# Calculated band gaps for crystals of space group Cmmm that contain oxygen

I calculated the band gaps of 9 crystals of space group Cmmm that contain oxygen with LDA, using Elk 10.4.9, and the values are collected in the table below. Before these calculations I had relaxed the crystal structures with PBE. The mean atomic mass is not something I calculated. It follows directly from the formula.

```
crystal	band gap (eV)	mean atomic mass (u)
TaBiO4	1.8	75.7
ZrTiO4	2.0	33.8
TiSiO4	1.0	23.3
TiGeO4	1.1	30.7
TaPO4	0.0	46.0
TaAsO4	1.0	53.3
HfTiO4	2.0	48.4
HfTaO4	0.0	70.6
TaAlO4	1.7	45.3
```

There is no pattern I can make out linking band gap to mean atomic mass for these crystals.